Crystals that contain arsenic: maximum atomic spin moments

r2SCAN calculations in VASP gave the maximum atomic spin moments listed here for 6 crystals that contain arsenic. Before these calculations, the structures were relaxed using PBE. The mean atomic mass is not a calculated result but follows from the formula.

<table>
<tr><th>crystal</th><th>max. spin moment of an atom (μB)</th><th>mean atomic mass (u)</th></tr>
<tr><td>TbAs (rock salt)</td><td>5.812</td><td>116.9</td></tr>
<tr><td>Mn3Fe2RuAs3 (Amm2)</td><td>3.627</td><td>66.9</td></tr>
<tr><td>Mn4SbAs3 (P-6m2)</td><td>3.580</td><td>70.8</td></tr>
<tr><td>MnAs (NiAs type)</td><td>3.510</td><td>64.9</td></tr>
<tr><td>Li2MnCoAs2 (P-4m2)</td><td>3.375</td><td>46.3</td></tr>
<tr><td>Ru2PbAs2H2O10 (C2/m)</td><td>0.824</td><td>42.4</td></tr>
</table>

At the extremes of maximum atomic spin moment stand TbAs with 5.812 μB and Ru2PbAs2H2O10 with 0.824 μB. Crystals with a larger maximum atomic spin moment mostly have a higher mean atomic mass as well. The trend fails for Mn3Fe2RuAs3 against Mn4SbAs3. With the larger maximum atomic spin moment (3.627 μB against 3.580 μB), Mn3Fe2RuAs3 has the lower mean atomic mass (66.9 u against 70.8 u).